Point defects in crystals that contain tin: outward shift of the neighbours, defect formation energy and maximum shift of a host atom

For 10 point defects in crystals that contain tin, the outward shift of the neighbours, defect formation energy and maximum shift of a host atom given here were calculated with PBE, using GPAW.

```
crystal,crystal structure,defect,mean outward shift of neighbours (Å),defect formation energy (eV),max. shift of a host atom (Å)
Si2Ge5Sn,P3m1,"Ge vacancy (site 2 of 5), cell of 31 atoms",0.471,2.31,0.813
SnGeSiC,R3m,"Sn-on-Ge antisite, −2% biaxial strain in the (0001) plane, cell of 28 atoms",0.107,1.11,0.135
Si4GeSn2C5,P3m1,"Si vacancy (site 1 of 4), cell of 35 atoms",0.084,-1.34,0.390
SnPbTeSe,R3m,"Sn vacancy, cell of 27 atoms",0.060,1.33,0.168
TiNiSn,half-Heusler,"Ni vacancy, cell of 23 atoms",-0.049,2.18,0.076
Ge3Sn,P6_3mc,"Ge vacancy (next to 3 Ge and 1 Sn), cell of 31 atoms",-0.080,1.83,0.700
Si7Sn,P-4m2,"Si vacancy (site 3 of 4), cell of 31 atoms",-0.132,3.40,0.165
Si3Ge4Sn,Amm2,"Si-on-Sn antisite, −2% biaxial strain in the (001) plane, cell of 32 atoms",-0.168,-0.49,0.183
Cu2ZnSnSe4,I-4,"Cu-on-Sn antisite, cell of 32 atoms",-0.178,1.08,0.183
Si4Ge5Sn,Cm,"Ge vacancy (site 5 of 5), cell of 29 atoms",-0.489,1.90,1.985
```

No consistent relation between the defect formation energy and the outward shift of the neighbours can be seen in these data. With 3.40 eV, the Si vacancy in Si7Sn shows the highest defect formation energy of the set, while the Si vacancy in Si4GeSn2C5, with −1.34 eV, shows the lowest.

The defect energies are for neutral defects, with atoms exchanged with the pure elements.